**Bismuth-doped crystals that contain sulfur: maximum gap near the Fermi level and maximum atomic spin moment**

What this table holds is the maximum gap near the Fermi level and maximum atomic spin moment of 10 bismuth-doped crystals that contain sulfur. None of it is measured: every value comes from HSE06 calculations run in VASP 6.6.1. Before any of this, the structures had been relaxed with a different method, r2SCAN.

```
crystal,crystal structure,defect,max. gap near the Fermi level (eV),max. spin moment of an atom (μB)
Mg3SeS2,P3m1,"Bi-doped, cell of 24 atoms",1.3,0.38
BeS,zinc blende,"Bi-doped, cell of 54 atoms",1.9,0.34
Mg2InCuS4,I-42m,"Bi-doped, cell of 32 atoms",0.7,0.33
ZnS,wurtzite,"Bi-doped, cell of 36 atoms",1.8,0.32
BeCd3S4,P-43m,"Bi-doped, cell of 32 atoms",0.9,0.31
GeS2,Fdd2,"Bi-doped, cell of 36 atoms",1.8,0.23
WMoSe2S2,–,"Bi-doped, sheet, cell of 36 atoms",1.2,0.21
Ag2SO3,P2_1/c,"Bi-doped, cell of 48 atoms",2.7,0.19
SnS2,I-42d,"Bi-doped, cell of 30 atoms",1.4,0.15
HfSn3S8,R-3m,"Bi-doped, cell of 48 atoms",0.4,0.08
```

If you run down the column, Bi-doped Mg3SeS2 has the largest maximum atomic spin moment at 0.38 μB, and Bi-doped HfSn3S8 has the smallest at 0.08 μB. Knowing the maximum atomic spin moment of a crystal here doesn't tell you much about its maximum gap near the Fermi level, since the two aren't related in any obvious way.